## Crystals of space group Imma that contain zinc: lattice parameter c, volume per atom, formation energy and density

The values in the table are not measured but calculated: lattice parameter c, volume per atom, formation energy and density for 13 crystals of space group Imma that contain zinc, obtained with PET-OMat-S in UPET.

| crystal | c (Å) | volume per atom (Å³) | formation energy (eV/atom) | density (g/cm³) |
|---|---|---|---|---|
| ZnSnH6 | 9.969 | 14.868 | 0.31 | 2.7 |
| ZnGeH6 | 9.556 | 12.820 | 0.29 | 2.3 |
| ZnSiH6 | 9.472 | 12.056 | 0.17 | 1.7 |
| HfZnCd | 7.630 | 18.948 | −0.01 | 10.4 |
| ZrVZn | 7.717 | 16.877 | −0.10 | 6.8 |
| BaZn2 | 9.360 | 28.605 | −0.20 | 5.2 |
| YZnPb | 8.313 | 24.455 | −0.26 | 8.2 |
| CaZn2 | 7.544 | 21.333 | −0.30 | 4.4 |
| ZnInPt | 7.118 | 17.841 | −0.34 | 11.6 |
| YZnIn | 8.065 | 22.423 | −0.38 | 6.6 |
| YZnSn | 8.205 | 22.730 | −0.44 | 6.6 |
| MgZnSe2 | 7.706 | 20.206 | −0.80 | 5.1 |
| ZnCrAlS4 | 10.064 | 18.138 | −0.90 | 3.6 |

Of the crystals in the table, ZnCrAlS4 has the largest lattice parameter c, 10.064 Å, and ZnInPt the smallest, 7.118 Å. On the whole, the lattice parameter c decreases as the density increases. Check YZnPb and CaZn2 for yourself. YZnPb has the higher density (8.2 g/cm³, against 4.4 g/cm³ for CaZn2), yet its lattice parameter c (8.313 Å) is larger than that of CaZn2 (7.544 Å). Comparing ZnCrAlS4 with ZnSiH6 gives a further exception. With a density of 3.6 g/cm³, ZnCrAlS4 lies above ZnSiH6 at 1.7 g/cm³, so ZnCrAlS4 has the higher density. Even so, its lattice parameter c of 10.064 Å is larger than the 9.472 Å found for ZnSiH6. When one element is replaced by the one below it in the periodic table, the lattice parameter c goes up each time (ZnSiH6 9.472 Å, ZnGeH6 9.556 Å, ZnSnH6 9.969 Å).